The table below gives the band gap, effective hole mass and effective electron mass of 6 crystals of space group P-4m2. All values were obtained from PBE calculations carried out in Quantum ESPRESSO 7.5. The structures were not relaxed in this step but had already been optimised with PBEsol. It is well established that PBE tends to underestimate band gaps relative to measurement.

```
crystal,band gap (eV),hole mass (mₑ),electron mass (mₑ)
Lu2TaNbSi4O16,2.89,2.484,1.95
TiSiC2,0.45,1.214,0.51
TiSnC2,0.71,0.629,0.37
AlBP2,0.53,0.352,0.36
HfSnO4,1.97,1.722,0.30
InAlSb2,0.52,0.085,0.04
```

Crystals with a larger effective hole mass generally have a larger band gap as well. This tendency is not without exceptions. TiSiC2 has a larger effective hole mass than AlBP2 (1.214 mₑ against 0.352 mₑ), yet its band gap is smaller (0.45 eV against 0.53 eV). Lu2TaNbSi4O16 shows the largest band gap (2.89 eV) and TiSiC2 the smallest (0.45 eV).